**Calculated net spin moments per atom of crystals that contain indium**

For 6 crystals that contain indium, the net spin moments per atom were calculated with WC using FLEUR MaX-R8.1. The results are given in the table. Prior to these calculations, the crystal structures were relaxed with r2SCAN. The column of mean atomic masses follows from the formulas and requires no calculation of the crystals.

| crystal | structure | mean atomic mass (u) | net moment per atom (μB) |
|---|---|---|---|
| MnInCo2 | Heusler | 72 | 1.13 |
| MnIn2 | P4/mmm | 95 | 0.93 |
| In4Co7Au | P2/m | 89 | 0.64 |
| Co3InN | Pm-3m | 61 | 0.54 |
| In2Co6CN | Fm-3m | 61 | 0.46 |
| VInO3 | R3c | 43 | 0.40 |

A higher mean atomic mass is mostly accompanied by a larger net spin moment per atom in this table. Compared with MnInCo2, MnIn2 has a higher mean atomic mass (95 u against 72 u) and nevertheless a smaller net spin moment per atom (0.93 μB against 1.13 μB). Among the listed crystals, the net spin moment per atom is largest for MnInCo2 (1.13 μB) and smallest for VInO3 (0.40 μB).